## Mean nearest-neighbour distance and minimum direct gap for a set of crystals that contain arsenic

Given below are mean nearest-neighbour distance and minimum direct gap of 18 crystals that contain arsenic, as calculated with r2SCAN using GPAW 26.7.0. No calculation was needed for the mean atomic mass, which follows directly from the formula.

```
crystal	mean nearest-neighbour distance (Å)	minimum direct gap (eV)	mean atomic mass (u)
AlB2AsP2 (P3m1)	2.075	1.76	30.9
NaAsCO (R3m)	1.763	3.41	31.5
Al5AsP4 (Imm2)	2.380	1.77	33.4
B4SbAsP2 (Pmm2)	2.032	0.93	37.7
KMgAs (P4/nmm)	2.965	1.84	46.1
LiZnAs (half-Heusler)	2.558	1.21	49.1
AlGa2AsP2 (I-4m2)	2.392	1.83	50.5
NaZnAs (half-Heusler)	2.710	0.34	54.4
GaAl3As4 (Cm)	2.457	1.49	56.3
CsHgAs3O6 (R3)	1.909	2.27	59.5
LiAsSe2 (C2/m)	2.486	0.51	60.0
Ga3As2P (I-4m2)	2.421	1.36	65.0
GaAs (R-3m)	2.454	0.88	72.3
Ga2CdSiAs4 (I-42m)	2.424	0.80	72.5
Al2BiAs (P3m1)	2.559	0.20	84.5
AlInSbAs (Pmm2)	2.587	0.60	84.6
GaIn5As6 (Pmm2)	2.579	0.15	91.1
BaCd2As2 (P-3m1)	2.866	0.65	102.4
```

The largest minimum direct gap is found for NaAsCO (3.41 eV), the smallest for GaIn5As6 (0.15 eV). Where the mean atomic mass is higher, the minimum direct gap is usually smaller.

The trend is not followed by CsHgAs3O6 and B4SbAsP2. The mean atomic mass of CsHgAs3O6 is higher (59.5 u, against 37.7 u for B4SbAsP2), while the minimum direct gap of CsHgAs3O6, at 2.27 eV, is larger than the 0.93 eV of B4SbAsP2. The mean atomic mass of AlB2AsP2 (30.9 u) is close to that of NaAsCO (31.5 u). Their minimum direct gap, however, is 1.76 eV and 3.41 eV respectively.